Maximum atomic spin moment and density of states near the Fermi level across a set of point defects in crystals that contain nickel

Below are the maximum atomic spin moment and density of states near the Fermi level of 9 point defects in crystals that contain nickel. All values come from calculations with PBEsol in VASP.

| crystal | crystal structure | defect | max. spin moment of an atom (μB) | DOS within 0.4 eV of the Fermi level (states/eV per atom) |
|---|---|---|---|---|
| Ni | fcc | Mn-doped, cell of 27 atoms | 3.00 | 1.456 |
| Fe6Co5Ni | Pmmm | 16.7% Cu | 2.73 | 0.790 |
| Fe6Co3Ni2Pd | Cmmm | Pd-on-Fe antisite (next to 4 Co, 4 Fe, 2 Ni and 2 Pd), cell of 24 atoms | 2.69 | 1.016 |
| FeNiPt | P3m1 | 25% Ga | 2.69 | 0.965 |
| FeCo4Ni4 | I4/mmm | Pt-doped, cell of 27 atoms | 2.59 | 1.112 |
| Co3Ni4Cu3 | P3m1 | 8.33% Pd | 1.69 | 0.959 |
| AlCoNiCu | I-4m2 | Co-on-Al antisite, cell of 32 atoms | 1.53 | 1.077 |
| Ni3Pt | Cmmm | 4.17% Cu | 0.75 | 1.494 |
| HfCoNiSi2 | I-4m2 | Pd-doped, cell of 25 atoms | 0.33 | 0.617 |

Among these crystals, Mn-doped Ni has the largest maximum atomic spin moment, at 3.00 μB, while Pd-doped HfCoNiSi2 has the smallest, at 0.33 μB. In this table, the maximum atomic spin moment and the density of states near the Fermi level show no clear relation.